This table contains maximum atomic spin moment and change in volume per atom of 14 magnesium-doped crystals, computed at the r2SCAN level with the unnamed code.

| crystal | crystal structure | defect | max. spin moment of an atom (μB) | change in volume (%) |
|---|---|---|---|---|
| ScAl2GaN4 | Pm | Mg-doped, +3% biaxial strain in the (010) plane, cell of 32 atoms | 0.315 | -1.1 |
| ScInSi2O7 | C2 | Mg-doped, cell of 44 atoms | 0.149 | -0.6 |
| LiO | P6_3/mmc | Mg-doped, cell of 32 atoms | 0.148 | 2.7 |
| MnPt7 | Fm-3m | Mg-doped, cell of 32 atoms | 4.287 | 0.1 |
| MnAl2FeRh4 | P4/mmm | Mg-doped, cell of 32 atoms | 3.926 | 0.1 |
| Si3N4 | P31c | Mg-doped, cell of 28 atoms | 0.460 | 3.3 |
| ZrO2 | P2_1/c | Mg-doped, cell of 24 atoms | 0.655 | -0.8 |
| Fe | bcc | Mg-doped, cell of 32 atoms | 2.801 | 1.1 |
| SiO2 | P3_221 | Mg-doped, cell of 27 atoms | 0.404 | 9.3 |
| YTaO4 | C2/c | Mg-doped, cell of 24 atoms | 0.156 | -1.8 |
| SiC | P6_3mc | Mg-doped, cell of 48 atoms | 0.362 | 1.4 |
| MnB2 | P6/mmm | Mg-doped, cell of 24 atoms | 3.306 | 2.3 |
| YAlO3 | R32 | Mg-doped, cell of 40 atoms | 0.097 | 1.3 |
| TiO2 | I4_1/amd | Mg-doped, cell of 30 atoms | 0.193 | 0.9 |

Of the listed crystals, Mg-doped MnPt7 has the largest maximum atomic spin moment, at 4.287 μB, and Mg-doped YAlO3 the smallest, at 0.097 μB. Across the table, the maximum atomic spin moment shows no clear dependence on the change in volume per atom. Among the listed crystals, 3 contain manganese. Their mean maximum atomic spin moment is 3.840 μB, compared with 0.522 μB for the rest.